**Crystals of space group P-4m2: calculated Poisson's ratio, elastic constant C13 and Young's modulus**

We report the Poisson's ratio, elastic constant C13 and Young's modulus of 7 crystals of space group P-4m2. All values were obtained from PBEsol calculations performed with the unnamed code.

\begin{tabular}{lrrr}
\hline
crystal & Poisson's ratio & C13 (GPa) & Young's modulus (GPa) \\
\hline
TaAl2W5 & 0.2633 & 130 & 362.5 \\
TaIr2Mo5 & 0.3205 & 173 & 318.7 \\
NbIr2Mo5 & 0.3227 & 175 & 311.3 \\
Al2Ni3Cu3 & 0.3059 & 154 & 207.9 \\
VAlN2 & 0.3454 & 145 & 164.6 \\
CuInS2 & 0.3449 & 65 & 71.3 \\
In3AgAs2Se2 & 0.3435 & 46 & 51.2 \\
\hline
\end{tabular}

A higher Young's modulus is, for the most part, accompanied by a lower Poisson's ratio. A counterexample is given by VAlN2 and In3AgAs2Se2. With a Young's modulus of 164.6 GPa, VAlN2 exceeds In3AgAs2Se2 (51.2 GPa) in this respect, but its Poisson's ratio, 0.3454, is higher than the 0.3435 found for In3AgAs2Se2. Of all entries, VAlN2 shows the highest Poisson's ratio, 0.3454, whereas the Poisson's ratio of TaAl2W5, 0.2633, is the lowest. The mean Poisson's ratio is 0.3049 for the 3 crystals that contain aluminium and 0.3329 for all others.